The table lists the density of states near the Fermi level and outward shift of the neighbours of 11 point defects in crystals that contain gallium, all calculated with PBE in VASP 6.6.1.

```
crystal    crystal structure                                                       defect  DOS within 0.4 eV of the Fermi level (states/eV per atom)  mean outward shift of neighbours (Å)
AlGaAsN                 P3m1         As vacancy (next to 3 Al and 1 Ga), cell of 31 atoms                                                      0.136                                 -0.19
GaB5PN5                 P3m1                            N-on-P antisite, cell of 48 atoms                                                      0.007                                 -0.19
GaPt6Sn               P4/mmm                                 Sn vacancy, cell of 31 atoms                                                      0.643                                 -0.05
GaInSbP                 P3m1                          In-on-Sb antisite, cell of 36 atoms                                                      0.203                                 -0.04
AlGaSbP                  R3m                          Ga-on-Al antisite, cell of 28 atoms                                                      0.054                                  0.00
Al5GaAs5P               P3m1             P-on-Al antisite (site 2 of 5), cell of 36 atoms                                                      0.293                                  0.04
AlGa5P2N4               P3m1            Al-on-P antisite (next to 4 Ga), cell of 36 atoms                                                      0.104                                  0.05
GaInTe2                 P2/m                   In vacancy (site 2 of 2), cell of 23 atoms                                                      0.382                                  0.07
Ga4SbAs2P               P3m1   As-on-Ga antisite (next to 3 As and 1 P), cell of 32 atoms                                                      0.132                                  0.10
GaAl3As4                P2/m  Al-on-As antisite (next to 5 Al and 1 Ga), cell of 32 atoms                                                      0.324                                  0.14
Ga2CO                   P3m1                                  C vacancy, cell of 35 atoms                                                      0.044                                  0.15
```

Among these crystals, the N-on-P antisite in GaB5PN5 has the lowest density of states near the Fermi level, 0.007 states/eV per atom, and the Sn vacancy in GaPt6Sn the highest, 0.643 states/eV per atom. For these crystals, there is no evident connection between the density of states near the Fermi level and the outward shift of the neighbours.